I calculated the effective electron mass and effective hole mass of 10 crystals of space group Pm with TPSS in VASP, and the results are in the table below. Before these calculations, the structures had been relaxed with r2SCAN. Unlike the other columns, the mean atomic mass was not calculated but taken from the formula.

| crystal | electron mass (mₑ) | hole mass (mₑ) | mean atomic mass (u) |
|---|---|---|---|
| ZrSi7C8 | 0.4 | 1.091 | 24 |
| Si7SnC8 | 0.3 | 0.646 | 26 |
| Si7PbC8 | 0.3 | 0.598 | 31 |
| Al5InP4N2 | 0.2 | 0.364 | 33 |
| TaNb2AsO10 | 0.8 | 1.685 | 43 |
| TaNb2SbO10 | 0.7 | 1.725 | 46 |
| Ta2NbVO10 | 1.7 | 2.499 | 48 |
| Al5InSbAs5 | 0.2 | 0.237 | 62 |
| Al5InSb2As4 | 0.1 | 0.200 | 66 |
| Al5InSb5As | 0.1 | 0.170 | 78 |

Of all the crystals here, Ta2NbVO10 has the largest effective hole mass (2.499 mₑ), while Al5InSb5As has the smallest (0.170 mₑ). As a rule, a larger effective electron mass goes with a larger effective hole mass in this table, with some exceptions. Compare TaNb2AsO10 and TaNb2SbO10: the effective electron mass is larger for TaNb2AsO10 (0.8 mₑ, against 0.7 mₑ), but the effective hole mass is smaller (1.685 mₑ, against 1.725 mₑ). The 3 crystals that contain niobium have a mean effective hole mass of 1.970 mₑ, the others one of 0.472 mₑ. These results don't settle whether the crystals can be made. Some of them exist only on paper.